Crystals that contain niobium: maximum zone-centre phonon frequency without LO shift, formation energy and Young's modulus

For 8 crystals that contain niobium, maximum zone-centre phonon frequency without LO shift, formation energy and Young's modulus were calculated with MACE at the MACE-MPA-0 level, and the results are collected below.

```
crystal     structure  max. phonon at Γ, no LO shift (cm⁻¹)  formation energy (eV/atom)  Young's modulus (GPa)
ZrNb2CN2       I4/mmm                                   543                     -0.9868                 164.30
NbMoN2           Pmma                                   572                     -0.6606                 421.27
HfTi3Nb2N6       P3m1                                   554                     -1.5123                 338.71
NbVWSi6          Fmm2                                   401                     -0.4144                 356.93
TiNbN2           P3m1                                   573                     -1.1438                 155.11
NbIr6Ge6       P6/mmm                                   280                     -0.1112                 150.34
Nb2Se5           Pbam                                   235                     -0.4275                  15.44
NbW3Si8          C2/m                                   398                     -0.3935                 441.67
```

In general, the maximum zone-centre phonon frequency without LO shift is lower where the formation energy is higher, with some exceptions. The trend does not hold for NbW3Si8 and Nb2Se5. Although NbW3Si8 has the higher formation energy (-0.3935 eV/atom against -0.4275 eV/atom), its maximum zone-centre phonon frequency without LO shift is higher: 398 cm⁻¹ against 235 cm⁻¹. The 4 crystals that contain nitrogen have a mean formation energy of -1.0759 eV/atom, and the others one of -0.3367 eV/atom. At -0.1112 eV/atom, the formation energy of NbIr6Ge6 is the highest in the set, while HfTi3Nb2N6 comes lowest with -1.5123 eV/atom.